### Table of Young's modulus, mean nearest-neighbour distance and band gap for crystals that contain beryllium

For 7 crystals that contain beryllium, the Young's modulus, mean nearest-neighbour distance and band gap were calculated with LDA using SIESTA 5.4.2. The results are collected in the following table.

```
crystal   structure  Young's modulus (GPa)  mean nearest-neighbour distance (Å)  band gap (eV)
MgBe3O4          Pm                    233                               1.6568            5.6
MgBeO2         P3m1                    147                               1.7075            4.7
Be5SeS4       I-4m2                    170                               2.0875            2.7
Be2PI          P3m1                     69                               2.1728            1.4
Be2AsI         P3m1                     65                               2.2388            1.3
BeCd2Se3       P3m1                     50                               2.4036            1.0
BeAu           R-3m                     88                               2.4732            0.0
```

The Young's modulus and the band gap show a broad tendency to go together. Crystals with a higher Young's modulus mostly also have a larger band gap. Against this tendency, BeAu has a higher Young's modulus than Be2AsI (88 GPa and 65 GPa) but a smaller band gap (0.0 eV and 1.3 eV). Of all crystals listed, MgBe3O4 shows the highest Young's modulus (233 GPa). At the other end of the range stands BeCd2Se3, with 50 GPa. Band gaps calculated with LDA are usually smaller than measured ones.